A worked example: mean nearest-neighbour distance and minimum direct gap in sheets that contain selenium

Each row of the table is one of 7 sheets that contain selenium, and the columns give the mean nearest-neighbour distance and minimum direct gap. These values were obtained by calculation with PW91 in GPAW 26.7.0.

| crystal | mean nearest-neighbour distance (Å) | minimum direct gap (eV) |
|---|---|---|
| ScBiTeSe2 | 2.85 | 0.791 |
| HfTeSe | 2.77 | 0.776 |
| TiTeSe | 2.65 | 0.576 |
| ScSbTeSe2 | 2.82 | 0.642 |
| ScInTeSe2 | 2.78 | 0.929 |
| Sc2GeTe2Se2 | 2.73 | 0.773 |
| In2SeS | 2.61 | 1.622 |

Scanning the minimum direct gap column, you will find the largest value for In2SeS, at 1.622 eV, and the smallest for TiTeSe, at 0.576 eV. Plotting minimum direct gap against mean nearest-neighbour distance for these crystals would give no clear trend.